Formation energy, density and volume per atom across crystals of 5 elements

This table holds calculated values of the formation energy, density and volume per atom for 15 crystals of 5 elements. The calculations were done in VASP 6.6.1 at the rSCAN level. The mean atomic mass is not a calculated result. It follows directly from the chemical formula.

```
crystal         structure  mean atomic mass (u)  formation energy (eV/atom)  density (g/cm³)  volume per atom (Å³)
Mg2Sc2GaInC4        I-42m                 37.11                        0.37              4.0                15.274
Ca2Pb2BiSbS          I4mm                122.48                       -0.76              6.3                32.375
Mg2Ge2SeC2S          Fmm2                 41.12                       -0.09              3.9                17.386
BaSr2CaSb2O          I4mm                 87.45                       -1.79              4.6                31.421
Zn2Hg2Te2SeS         P3m1                112.27                       -0.43              6.6                28.195
Ti4PdPt3SiSn3         R3m                105.61                       -0.86              9.3                18.936
Ti4PdPt3Si2Sn2       Cmm2                 98.06                       -0.88              8.9                18.221
LiTaNbAgO6             R3                 48.47                       -2.47              6.9                11.644
Ti4PdPt3Si3Sn         R3m                 90.51                       -0.90              8.6                17.499
Ba2Ca2BiSbS          I4mm                102.52                       -1.57              4.7                36.126
WMoSbAsP2              Cm                 89.74                       -0.14              8.7                17.043
NbW4MoSi8Ge4         Amm2                 79.97                       -0.20              9.4                14.130
Mg2ZnCdSeS3          Amm2                 50.19                       -1.20              3.6                23.243
ScAlGaInN4             Pm                 39.06                       -1.01              5.0                12.890
WMoSbAsP2              Pm                 89.74                       -0.16              8.8                16.995
```

For the formation energy, the two extremes are Mg2Sc2GaInC4, at 0.37 eV/atom, and LiTaNbAgO6, at -2.47 eV/atom. In this table, the volume per atom and the formation energy show no clear relation to each other.